Band gap and effective hole mass of crystals of three elements

Listed below are 13 crystals of three elements together with their band gap and effective hole mass. The values come from LAK calculations performed in VASP 6.6.1. The crystal structures used here had previously been relaxed with r2SCAN. The mean atomic mass is not a calculated result but follows directly from the chemical formula.

| crystal | band gap (eV) | hole mass (mₑ) | mean atomic mass (u) |
|---|---|---|---|
| SiGe8Sn (Cm) | 0.61 | 0.1 | 72.8 |
| In5As4P (Imm2) | 0.71 | 0.1 | 90.5 |
| GaIn4P5 (Imm2) | 1.68 | 0.3 | 68.4 |
| Al5As4P (Imm2) | 2.13 | 0.4 | 46.6 |
| Y3Sc4N7 (Cm) | 0.68 | 0.4 | 38.9 |
| Al2PN (R3m) | 0.34 | 0.4 | 24.7 |
| Si6GeC5 (P31m) | 2.25 | 0.5 | 25.1 |
| KYS2 (R-3m) | 2.97 | 0.6 | 48.0 |
| Al2GaN3 (C222) | 4.27 | 0.7 | 27.6 |
| Sr3Ga2O6 (I4/mmm) | 1.94 | 1.1 | 45.3 |
| SrTiO3 (cubic perovskite) | 2.45 | 1.2 | 36.7 |
| HfGeO4 (Pmmn) | 2.07 | 1.5 | 52.5 |
| La3AlO6 (Amm2) | 3.60 | 5.3 | 54.0 |

There is a general tendency for the band gap to increase along with the effective hole mass, with some departures from it. The trend does not hold for HfGeO4 and KYS2. Although the effective hole mass of HfGeO4 is larger (1.5 mₑ compared with 0.6 mₑ), its band gap of 2.07 eV is smaller than the 2.97 eV of KYS2. The 4 crystals that contain oxygen have a mean effective hole mass of 2.3 mₑ, compared with 0.4 mₑ for the others.